Young's modulus, Debye temperature and minimum optical phonon frequency for crystals of space group I-4m2

Each row is one of 20 crystals of space group I-4m2. The columns hold Young's modulus, Debye temperature and minimum optical phonon frequency. The values come from PBEsol calculations run in VASP.

```
crystal	Young's modulus (GPa)	elastic Debye temperature (K)	min. optical phonon at Γ (cm⁻¹)
TiSi2C3	216	724.35	210
Zr2SiGeO8	242	635.19	110
Be5SeS4	155	633.59	115
B3SbAs2	254	584.84	132
AlB2SbP2	186	572.91	127
Ga2InB2P5	158	499.29	67
GaIn2N3	170	428.73	102
Al2InAsP2	99	378.13	78
Al2GaAs3	102	361.69	78
AlGa4As4P	110	357.74	61
Al2In3P5	95	354.44	54
Al2GaSbAs2	90	322.47	64
Zn2CdO3	80	308.24	74
Mg3Se2S	43	268.41	68
AlGa2Sb3	76	263.20	49
Al2InSb2As	70	261.87	45
Al2InSb3	66	245.78	44
GaIn2Sb2As	65	224.93	44
In2AgAsSe2	47	193.11	31
MgHg4S5	44	179.38	22
```

- Where the Debye temperature is higher, the Young's modulus is usually higher too.
- Mg3Se2S and Al2InSb3 run against this tendency. The Debye temperature of Mg3Se2S is higher, at 268.41 K against 245.78 K. Yet its Young's modulus is lower, at 43 GPa against 66 GPa.
- For the 3 crystals that contain boron, the Young's modulus averages 199 GPa. For all others it averages 104 GPa.